Values for ionisation energy, electron affinity and band gap of 13 films with (100) faces come from PBE calculations run in CP2K 2026.2. Geometries come from an earlier relaxation with PBEsol.

\begin{tabular}{lrrrrr}
\hline
crystal & crystal structure & film & ionisation energy (eV) & electron affinity (eV) & band gap (eV) \\
\hline
AlGa4As5(100) & Imm2 & 6.0 Å & 5.014 & 4.795 & 0.22 \\
RbTlO(100) & P4/nmm & 12.7 Å & 3.395 & 2.907 & 0.49 \\
Si2GeC(100) & Pmn2\_1 & 6.5 Å & 5.051 & 4.530 & 0.52 \\
AlGa2Bi3(100) & I-4m2 & 4.5 Å & 4.450 & 3.756 & 0.69 \\
GaInTe5(100) & I-4 & 15.9 Å & 4.843 & 3.943 & 0.90 \\
AlGa2In2As5(100) & Imm2 & 8.2 Å & 4.783 & 3.822 & 0.96 \\
Al2InAsP2(100) & Imm2 & 8.0 Å & 5.536 & 4.196 & 1.34 \\
SiGeSn(100) & Ima2 & 4.1 Å, H-capped & 4.937 & 3.085 & 1.85 \\
LaNbSi2O8(100) & I-4m2 & 10.3 Å & 7.016 & 4.588 & 2.43 \\
SiGeN2O(100) & P2\_1 & 14.4 Å & 6.945 & 3.885 & 3.06 \\
MgSiO3(100) & C2/m & 10.3 Å & 6.668 & 3.600 & 3.07 \\
ZrHfO4(100) & P2\_1 & 10.1 Å & 7.163 & 3.750 & 3.41 \\
SrHfO3(100) & I4/mcm & 5.7 Å & 5.348 & 1.605 & 3.74 \\
\hline
\end{tabular}

SrHfO3(100) has the largest band gap (3.74 eV), AlGa4As5(100) the smallest (0.22 eV). A higher ionisation energy usually goes with a larger band gap. Compare LaNbSi2O8(100) and SrHfO3(100): the ionisation energy of LaNbSi2O8(100) is higher (7.016 eV against 5.348 eV), while its band gap is smaller (2.43 eV against 3.74 eV). AlGa4As5(100) and AlGa2Bi3(100) also break the trend: AlGa4As5(100) has the higher ionisation energy (5.014 eV against 4.450 eV), yet its band gap is smaller (0.22 eV against 0.69 eV). The 6 crystals that contain oxygen have a mean band gap of 2.70 eV, the others 0.93 eV. AlGa4As5(100) and SiGeSn(100) have nearly the same ionisation energy (5.014 eV, 4.937 eV) but clearly different band gap: 0.22 eV vs 1.85 eV.